For each of 6 films with (0001) faces, the table shows the surface energy and density of states near the Fermi level. These figures were computed with PBE, using CP2K 2026.2.

```json
[
  {"crystal": "Li2AuP(0001)", "crystal structure": "P6_3/mmc", "film": "11.7 Å", "surface energy (J/m²)": 0.4, "DOS within 0.2 eV of the Fermi level (states/eV per atom)": 0.07},
  {"crystal": "LiAg2(0001)", "crystal structure": "P-3m1", "film": "20.4 Å", "surface energy (J/m²)": 0.6, "DOS within 0.2 eV of the Fermi level (states/eV per atom)": 0.28},
  {"crystal": "Hf3Sb(0001)", "crystal structure": "P6_3/mmc", "film": "10.3 Å", "surface energy (J/m²)": 1.1, "DOS within 0.2 eV of the Fermi level (states/eV per atom)": 0.76},
  {"crystal": "Hf(0001)", "crystal structure": "hcp", "film": "22.7 Å", "surface energy (J/m²)": 1.8, "DOS within 0.2 eV of the Fermi level (states/eV per atom)": 1.00},
  {"crystal": "WMo3(0001)", "crystal structure": "R-3m", "film": "5.5 Å", "surface energy (J/m²)": 3.2, "DOS within 0.2 eV of the Fermi level (states/eV per atom)": 1.09},
  {"crystal": "W3Mo(0001)", "crystal structure": "R-3m", "film": "3.7 Å", "surface energy (J/m²)": 3.4, "DOS within 0.2 eV of the Fermi level (states/eV per atom)": 1.04}
]
```

As a rule here, the surface energy is higher in crystals whose density of states near the Fermi level is higher. WMo3(0001) and W3Mo(0001) go against this. Although WMo3(0001) has the higher density of states near the Fermi level of the two (1.09 states/eV per atom and 1.04 states/eV per atom), its surface energy of 3.2 J/m² is lower than the 3.4 J/m² of W3Mo(0001). Among these crystals, W3Mo(0001) has the highest surface energy (3.4 J/m²) and Li2AuP(0001) the lowest surface energy (0.4 J/m²).